The following surface energy and mean nearest-neighbour distance of 8 films that contain silicon come from calculations I ran in UPET with PET-OMat-S.

```
crystal         crystal structure    film  surface energy (J/m²)  mean nearest-neighbour distance (Å)
ZrTiSi3Ge(100)                 C2   6.6 Å                  1.505                                 2.55
TiSiGe(100)                  Fdd2   6.1 Å                  1.701                                 2.53
Ru2SiGe(100)                 P2_1   9.5 Å                  1.778                                 2.46
PtSi(100)                    Pnma   5.6 Å                  1.301                                 2.38
YNi2Si2(100)               I4/mmm   5.9 Å                  1.670                                 2.38
NiPtSiGe(010)              Pmc2_1  17.7 Å                  1.501                                 2.36
CeFe2Si2(101)              I4/mmm   3.6 Å                  1.978                                 2.35
SiC(100)                     C2/m  19.9 Å                  1.406                                 1.74
```

In this set, knowing the surface energy of a crystal tells little about its mean nearest-neighbour distance. At the top end of surface energy is CeFe2Si2(101) with 1.978 J/m². At the bottom end is PtSi(100) with 1.301 J/m².